The table lists substitution energy, change in volume per atom and maximum atomic spin moment for 7 point defects in crystals that contain boron. All values were calculated with PBE in VASP.

| crystal | crystal structure | defect | substitution energy (eV) | change in volume (%) | max. spin moment of an atom (μB) |
|---|---|---|---|---|---|
| GaBP2 | P-4m2 | Fe-doped, cell of 32 atoms | 0.38 | −2.4 | 1.014 |
| FeNiB | Amm2 | Cu-doped, cell of 24 atoms | 0.64 | 0.5 | 2.085 |
| VInB2O6 | R-3 | Ti-doped, cell of 40 atoms | −1.56 | 0.6 | 1.994 |
| B4PN3 | Cm | O-doped, cell of 32 atoms | 0.22 | 1.2 | 0.330 |
| B6PN5 | Cm | O-doped, cell of 36 atoms | 1.92 | 1.4 | 0.177 |
| BP | wurtzite | Fe-doped, cell of 36 atoms | 2.70 | 2.0 | 0.685 |
| ScBO3 | R-3c | Zn-doped, cell of 40 atoms | 5.77 | 2.7 | 0.140 |

- The highest substitution energy belongs to Zn-doped ScBO3 (5.77 eV). The lowest substitution energy belongs to Ti-doped VInB2O6 (−1.56 eV).
- As a rule, a larger change in volume per atom goes with a higher substitution energy. Some crystals may not follow it.
- Ti-doped VInB2O6 goes against this. Its change in volume per atom is larger than that of Fe-doped GaBP2, 0.6 % against −2.4 %. Yet its substitution energy is lower: −1.56 eV against 0.38 eV.

All defects here are neutral. Energies refer to atoms exchanged with the pure elements.